Crystals that contain oxygen: density, mean nearest-neighbour distance, effective electron mass and band gap

This table holds calculated density, mean nearest-neighbour distance, effective electron mass and band gap for 11 crystals that contain oxygen. The method is LDA, the program VASP 6.6.1.

| crystal | structure | density (g/cm³) | mean nearest-neighbour distance (Å) | electron mass (mₑ) | band gap (eV) |
|---|---|---|---|---|---|
| ScAlBi2O6 | R3 | 8.2 | 2.0041 | 0.56 | 2.91 |
| Ba2YTaO6 | C2/m | 7.3 | 2.1468 | 0.64 | 3.55 |
| YBiCl2O2 | P4mm | 6.6 | 2.4858 | 0.28 | 2.83 |
| YTaGe2O6 | Fm-3m | 6.2 | 2.1575 | 0.28 | 1.35 |
| NbVIn2O8 | P2 | 6.2 | 1.8857 | 2.12 | 2.11 |
| ZrGeO4 | Pmmn | 6.2 | 1.9414 | 0.29 | 1.29 |
| ZnAlGaO4 | R3m | 5.3 | 1.9082 | 0.29 | 2.07 |
| ZrGeO4 | I-4m2 | 5.2 | 1.9164 | 0.60 | 3.25 |
| Mg2ScTaO6 | Fm-3m | 5.0 | 2.1153 | 0.27 | 1.09 |
| Al3InO6 | C2/m | 4.6 | 1.8238 | 0.36 | 3.40 |
| SnSiO4 | P-3m1 | 2.7 | 1.7235 | 0.47 | 1.88 |

The density mostly rises with the mean nearest-neighbour distance: a larger mean nearest-neighbour distance tends to mean a higher density. One exception is Mg2ScTaO6. Its mean nearest-neighbour distance is larger than that of NbVIn2O8, 2.1153 Å against 1.8857 Å, but its density is lower, 5.0 g/cm³ against 6.2 g/cm³. The tendency also fails for YTaGe2O6 and ScAlBi2O6: with 2.1575 Å against 2.0041 Å, YTaGe2O6 has a larger mean nearest-neighbour distance, while its density of 6.2 g/cm³ is lower than ScAlBi2O6's 8.2 g/cm³. Averaged over the 3 crystals that contain yttrium, the density is 6.7 g/cm³, against 5.4 g/cm³ for the others. The highest density in the table belongs to ScAlBi2O6, 8.2 g/cm³, the lowest to SnSiO4, 2.7 g/cm³.